**Data set: maximum gap near the Fermi level, distance to the site's neighbours and change in volume per atom of point defects in crystals that contain sulfur**

For 15 point defects in crystals that contain sulfur, we report the maximum gap near the Fermi level, distance to the site's neighbours and change in volume per atom as obtained from calculations with rVV10, run in the unnamed plane-wave code.

```
crystal,crystal structure,defect,max. gap near the Fermi level (eV),mean distance to neighbours (Å),change in volume (%)
SiS2,CdI2 type,3.12% Se,1.2,2.464,0.7
HfS3,P2_1/m,"Zr-doped, cell of 48 atoms",1.2,2.666,0.2
SnS2,CdI2 type,5.56% Si,1.0,2.407,-1.1
AsS2,P2_1,6.25% Te,0.9,2.678,3.5
HfS2,CdI2 type,"Co-doped, cell of 27 atoms",0.9,2.392,-3.6
GeS,Pnma,"Bi-doped, cell of 32 atoms",0.8,2.759,0.6
As2S3,C2/m,"C-doped, cell of 30 atoms",0.8,2.452,0.3
W2SeS3,P3m1,"P-doped, cell of 24 atoms",0.7,2.453,-0.4
WMoS4,P-6m2,"Sb-doped, cell of 24 atoms",0.7,2.814,3.2
Sb2S3,Pnma,"Co-doped, cell of 40 atoms",0.6,2.294,-1.2
ZrS3,P2_1/m,"N-doped, +2% biaxial strain in the (001) plane, cell of 32 atoms",0.6,1.695,-0.6
Hf2PtS6,P-3m1,"I-doped, cell of 36 atoms",0.6,2.966,2.1
WS2,P6_3/mmc,"Sn-doped, cell of 24 atoms",0.5,2.560,3.6
W3MoS8,P-6m2,"Bi-doped, cell of 36 atoms",0.4,2.942,2.4
MoS2,P6_3/mmc,12.5% Cu,0.3,2.450,0.8
```

- In general, the change in volume per atom follows the distance to the site's neighbours: where the distance to the site's neighbours is larger, the change in volume per atom is usually larger too.
- An example that runs the other way is Zr-doped HfS3, whose distance to the site's neighbours of 2.666 Å is larger than the 2.450 Å of MoS2 with 12.5% Cu, while its change in volume per atom, 0.2 %, is smaller than the 0.8 % found for MoS2 with 12.5% Cu.
- A further exception is I-doped Hf2PtS6, which has a larger distance to the site's neighbours than Sn-doped WS2 (2.966 Å against 2.560 Å), yet its change in volume per atom, at 2.1 %, is smaller than that of Sn-doped WS2, which is 3.6 %.